### The formation energy, mean nearest-neighbour distance and density of crystals that contain tellurium

This table contains 17 crystals that contain tellurium together with their formation energy, mean nearest-neighbour distance and density. None of the values were taken from elsewhere, since I calculated all of them with rev-vdW-DF2 in CP2K.

```
crystal,structure,formation energy (eV/atom),mean nearest-neighbour distance (Å),density (g/cm³)
La3PbTe4,Pm-3m,-1.258,3.2652,6.763
NaLiSc2Te4,P4/mmm,-1.124,2.9195,4.971
Ti4Te5Se3,Pm,-0.879,2.6540,5.639
HfPdTe4,P2/m,-0.568,2.8047,7.528
Cd3HgTe2S2,P3m1,-0.451,2.6624,5.723
SnPb4Te4Se,R3m,-0.429,3.2252,7.468
ScGeSbTe4,R3m,-0.373,2.9508,5.763
Ta3WTe6Se2,P3m1,-0.363,2.7394,8.658
HgCdTe2,Ima2,-0.342,2.8678,6.458
InSbTe2Se,Cm,-0.220,2.8208,5.994
Bi8Te9,R-3m,-0.203,3.1523,7.612
Pt4TeSe4S3,Pm,-0.171,2.4205,8.480
WMo3Te8,Pmm2,-0.136,2.7576,7.812
Hg6Te3Se2S,P3m1,-0.100,2.7236,7.417
GeBi2Te3Se,R3m,-0.040,3.0151,7.172
Re4Te5Se3,Pm,0.052,2.6362,9.329
Re4Te5S3,P3m1,0.071,2.5720,9.311
```

At the top of the range for density is Re4Te5Se3 with 9.329 g/cm³, and at the bottom is NaLiSc2Te4 with 4.971 g/cm³. In general I found that a higher formation energy goes together with a higher density, but not in every case. I noticed at least one case that does not fit. With -0.040 eV/atom, the formation energy of GeBi2Te3Se is higher than the -0.363 eV/atom of Ta3WTe6Se2, but the density of GeBi2Te3Se is lower, at 7.172 g/cm³ against 8.658 g/cm³.